Below are 13 crystals that contain indium. Their volume per atom and density of states near the Fermi level were computed at the LDA level with the unnamed code. One column is not a calculated result. The mean atomic mass follows from the formula of each crystal.

| crystal | structure | volume per atom (Å³) | DOS within 0.2 eV of the Fermi level (states/eV per atom) | mean atomic mass (u) |
|---|---|---|---|---|
| In2CdGeO6 | P-6m2 | 12.584 | 0.1 | 51.07 |
| In4As3N | R3m | 24.027 | 0.1 | 87.26 |
| InBiSeO2 | I4mm | 16.781 | 0.2 | 86.95 |
| AlInO3 | cubic perovskite | 9.635 | 0.3 | 37.96 |
| In2SiSnO6 | I4/m | 10.782 | 0.3 | 47.24 |
| InAgO2 | P3m1 | 15.416 | 0.4 | 63.67 |
| In3Ni | Immm | 19.768 | 0.4 | 100.79 |
| In4Te3 | R-3m | 28.530 | 0.5 | 120.30 |
| TiInO3 | R3c | 10.974 | 0.5 | 42.14 |
| Ti2InN | P6_3/mmc | 13.635 | 0.6 | 56.14 |
| InNi4Sn2Sb | I4/mmm | 16.788 | 0.6 | 88.60 |
| Hf2InAg | P4mm | 19.580 | 0.7 | 144.92 |
| InCo4Sn2Sb | I4/mmm | 16.095 | 0.8 | 88.72 |

Look at the column for the volume per atom. Its largest entry, 28.530 Å³, is that of In4Te3. Its smallest entry, 9.635 Å³, is that of AlInO3. There is a general trend between the volume per atom and the mean atomic mass. It is not strict, but a larger volume per atom mostly means a higher mean atomic mass.

In4As3N and Hf2InAg run against this tendency. Although In4As3N has the larger volume per atom (24.027 Å³, compared with 19.580 Å³ for Hf2InAg), its mean atomic mass of 87.26 u is lower than the 144.92 u of Hf2InAg. Compare In3Ni and Hf2InAg. Their volumes per atom are nearly equal, 19.768 Å³ and 19.580 Å³. Their mean atomic masses differ clearly, 100.79 u against 144.92 u. The mean volume per atom depends on the group. It is 12.695 Å³ for the 6 crystals that contain oxygen. It is 19.775 Å³ for those that do not. With LDA, calculated volumes are usually slightly too small. This makes the densities slightly too high.